### Calculated band gap, electron affinity and mean nearest-neighbour distance for films that contain indium

This table reports the band gap, electron affinity and mean nearest-neighbour distance of 7 films that contain indium, calculated with PBE using the unnamed code.

\begin{tabular}{lrrrrr}
\hline
crystal & crystal structure & film & band gap (eV) & electron affinity (eV) & mean nearest-neighbour distance (Å) \\
\hline
AlInSbAs(11-20) & P3m1 & 6.5 Å & 0.768 & 4.31 & 2.5659 \\
TaInO4(001) & P2/c & 5.2 Å & 2.646 & 4.28 & 1.9161 \\
Al2InN3(11-20) & P3m1 & 9.8 Å & 1.133 & 4.08 & 1.9050 \\
GaIn4Sb5(100) & I-4m2 & 9.3 Å & 0.509 & 4.03 & 2.8098 \\
InSb(110) & zinc blende & 11.7 Å & 0.508 & 4.02 & 2.8592 \\
Al3GaInAs5(11-20) & R3m & 4.1 Å & 1.814 & 3.62 & 2.4417 \\
In2WO6(001) & P4\_2/mnm & 9.6 Å & 1.416 & 3.53 & 1.9736 \\
\hline
\end{tabular}

Among these crystals, TaInO4(001) has the largest band gap, 2.646 eV, and InSb(110) the smallest band gap, 0.508 eV. Moving to entries with a larger mean nearest-neighbour distance, one usually finds that the band gap is smaller.

An exception is Al3GaInAs5(11-20): its mean nearest-neighbour distance (2.4417 Å) is larger than that of Al2InN3(11-20) (1.9050 Å), yet its band gap, 1.814 eV, is larger than that of Al2InN3(11-20) (1.133 eV). The 3 crystals that contain antimony have a mean band gap of 0.595 eV, compared with 1.752 eV for the rest.